## Results for sheets that contain sulfur: energy above the bulk and ionisation energy

The following table holds the energy above the bulk and ionisation energy of 6 sheets that contain sulfur. Each value was obtained from a vdW-DF-C09 calculation in SIESTA.

```
crystal           form  energy above the bulk (J/m²)  ionisation energy (eV)
GeS           3 layers                         0.674                   4.854
ZrHf2S6   single layer                         0.466                   6.279
Al2Ge2S5  single layer                         0.426                   5.386
GaS           3 layers                         0.395                   5.660
InS           2 layers                         0.391                   6.077
Sn3Se2S4      2 layers                         0.355                   6.290
```

- Among these crystals, GeS reaches the highest energy above the bulk. The crystal with the lowest energy above the bulk is Sn3Se2S4.
- On the whole, the crystals with the higher energy above the bulk are those with the lower ionisation energy.
- One exception is ZrHf2S6. Its energy above the bulk of 0.466 J/m² exceeds the 0.395 J/m² of GaS, but its ionisation energy (6.279 eV) is higher than that of GaS (5.660 eV).